For 8 crystals that contain tellurium, density, formation energy and volume per atom were calculated with PBEsol using VASP 6.6.1. The results are given below. The mean atomic mass is not a calculated result. It follows directly from the chemical formula.

| crystal | density (g/cm³) | formation energy (eV/atom) | volume per atom (Å³) | mean atomic mass (u) |
|---|---|---|---|---|
| In8Te3SO8 (P4/mmm) | 7.2 | -0.9639 | 16.886 | 73 |
| MgHg3Te4 (Pm) | 6.9 | -0.2983 | 34.331 | 142 |
| Sn3TeSe5 (P31m) | 6.0 | -0.2983 | 26.817 | 98 |
| Cd5TeSe2S2 (I4mm) | 6.7 | -0.4187 | 22.516 | 91 |
| Na2Li2TeSe (R3m) | 3.0 | -0.9904 | 24.713 | 44 |
| Cu3TeSe (Pmm2) | 7.6 | -0.0719 | 17.447 | 79 |
| Au2P3TeI2 (Pm) | 7.2 | 0.0103 | 25.123 | 109 |
| Na2Cd3Te4 (P-43m) | 4.9 | -0.4940 | 33.533 | 99 |

The largest value of volume per atom is found for MgHg3Te4, the smallest for In8Te3SO8. The two values are 34.331 Å³ and 16.886 Å³. In general, where the volume per atom is larger, the mean atomic mass is higher too. Compare Na2Li2TeSe (volume per atom 24.713 Å³, mean atomic mass 44 u) with Cu3TeSe (volume per atom 17.447 Å³, mean atomic mass 79 u). Here the crystal with the larger volume per atom has the lower mean atomic mass. Na2Li2TeSe and Au2P3TeI2 have nearly the same volume per atom (24.713 Å³ and 25.123 Å³) but clearly different mean atomic masses (44 u and 109 u).